## Distance to the site's neighbours and change in volume per atom across sulfur-doped crystals that contain phosphorus

This table holds distance to the site's neighbours and change in volume per atom for 6 sulfur-doped crystals that contain phosphorus. The values come from PBE calculations in VASP.

| crystal | crystal structure | defect | mean distance to neighbours (Å) | change in volume (%) |
|---|---|---|---|---|
| AlP | zinc blende | S-doped, cell of 54 atoms | 2.455 | −0.369 |
| GaBP2 | R3m | S-doped, +1.6% biaxial strain in the (0001) plane, cell of 28 atoms | 2.438 | −0.293 |
| Ga6SbAs2P3 | P3m1 | S-doped, cell of 36 atoms | 2.506 | 0.046 |
| CdSnSbP | R3m | S-doped, cell of 28 atoms | 2.686 | 0.583 |
| In4As3P | P-42m | S-doped, +1.6% biaxial strain in the (001) plane, cell of 32 atoms | 2.721 | 0.809 |
| GaInAsP | R3m | S-doped, cell of 28 atoms | 2.606 | 1.247 |

The change in volume per atom ranges from −0.369 % for S-doped AlP to 1.247 % for S-doped GaInAsP. Change in volume per atom and distance to the site's neighbours mostly rise together here. One exception: S-doped GaBP2 has a larger change in volume per atom than S-doped AlP (−0.293 % against −0.369 %), while its distance to the site's neighbours is smaller (2.438 Å against 2.455 Å). The change in volume per atom averages 0.701 % over the 3 crystals that contain arsenic and −0.026 % over all others.